Crystals of three elements: calculated Young's modulus, transverse speed of sound and Poisson's ratio

For 15 crystals of three elements, the Young's modulus, transverse speed of sound and Poisson's ratio given in the table were obtained from Stillinger-Weber calculations performed with LAMMPS 22 Jul 2025.

```
crystal	Young's modulus (GPa)	transverse speed of sound (km/s)	Poisson's ratio
Cd2TeS (P-4m2)	67.0	2.2	0.27
Zn2CdTe3 (P3m1)	54.3	1.9	0.32
Zn4CdS5 (I-4m2)	70.3	2.5	0.34
Zn2TeS (R3m)	97.0	2.7	0.33
Hg4Te3S (Pmm2)	40.9	1.4	0.36
CdHg4Te5 (I-4m2)	41.3	1.4	0.34
Hg4Se3S (P-43m)	53.5	1.6	0.34
Zn3TeS2 (Cmc2_1)	92.4	2.7	0.32
Hg8Te7Se (Pmm2)	39.9	1.4	0.35
ZnHgS2 (P3m1)	76.1	2.1	0.35
Zn5HgTe6 (Pm)	52.6	1.8	0.33
Cd2Hg5Se7 (R3m)	57.7	1.7	0.32
Cd4SeS3 (Amm2)	95.2	2.8	0.23
Hg4TeS3 (P3m1)	51.8	1.6	0.35
ZnCd2Te3 (I-4m2)	52.0	1.8	0.31
```

A higher Young's modulus is mostly found in crystals whose transverse speed of sound is also higher. Not all pairs follow the trend. For ZnCd2Te3, the transverse speed of sound is higher than for Hg4Se3S (1.8 km/s against 1.6 km/s), while the Young's modulus of ZnCd2Te3 (52.0 GPa) is lower than that of Hg4Se3S (53.5 GPa).